This table holds Debye temperature, Young's modulus, volume per atom and Poisson's ratio of 12 crystals with the half-Heusler structure, all worked out by calculation in UPET 0.3.1 with PET-OMat-S+D3(BJ).

```
crystal	elastic Debye temperature (K)	Young's modulus (GPa)	volume per atom (Å³)	Poisson's ratio
LiZnP	540.03	147.24	15.0	0.1670
TiPtGe	286.29	133.92	17.4	0.3604
LuNiSb	325.83	174.05	19.7	0.2202
LiTlC	358.30	148.08	14.0	0.2185
LiZnN	662.26	220.63	9.5	0.2071
TaFeSb	357.08	229.15	17.1	0.2837
LuNiBi	274.26	150.63	21.0	0.2242
TiCoBi	328.44	169.62	17.6	0.2914
NbRuSb	338.43	179.30	19.2	0.3414
VRuSb	289.90	119.01	17.8	0.3768
LiZnAs	408.25	115.12	16.7	0.1619
TaRuSb	282.19	161.79	19.2	0.3725
```

The Poisson's ratio ranges from 0.1619 for LiZnAs to 0.3768 for VRuSb. As a rule, though with exceptions, a crystal with a higher Debye temperature here has a lower Poisson's ratio. NbRuSb and LuNiBi are an exception. The Debye temperature of NbRuSb, 338.43 K, exceeds that of LuNiBi, 274.26 K, yet the Poisson's ratio of NbRuSb is higher: 0.3414 against 0.2242. LiZnN and LiZnAs give one more counter-example. With the higher Debye temperature of the two, 662.26 K against 408.25 K, LiZnN still has the higher Poisson's ratio: 0.2071 against 0.1619. LiZnN 0.2071, LiZnP 0.1670, LiZnAs 0.1619: with one element going down the group, the Poisson's ratio decreases each time.